Let me start with what is in the table: 13 crystals of space group P-3m1 that contain oxygen and their density of states near the Fermi level and lattice parameter a, each value from a VASP calculation with PBEsol.

```
crystal    DOS within 0.2 eV of the Fermi level (states/eV per atom)  a (Å)
LuScMn2O6                                                       0.13   3.41
ZnCd2O3                                                         0.21   3.21
HfTa2O6                                                         0.28   3.59
Na2CoGeO4                                                       0.39   2.98
CdCu2SiO4                                                       0.42   3.04
ZnAg2SnO4                                                       0.55   3.20
ZnCu2O3                                                         0.68   2.98
Hf2NbO6                                                         0.68   3.53
Ti3SbO2                                                         0.83   3.07
Li2CrO2                                                         0.87   3.15
CuAuO2                                                          0.91   2.90
TiAg2HgO4                                                       0.94   3.14
Nd2O3                                                           2.51   3.75
```

Knowing the density of states near the Fermi level of one of these crystals wouldn't let us guess its lattice parameter a with any confidence.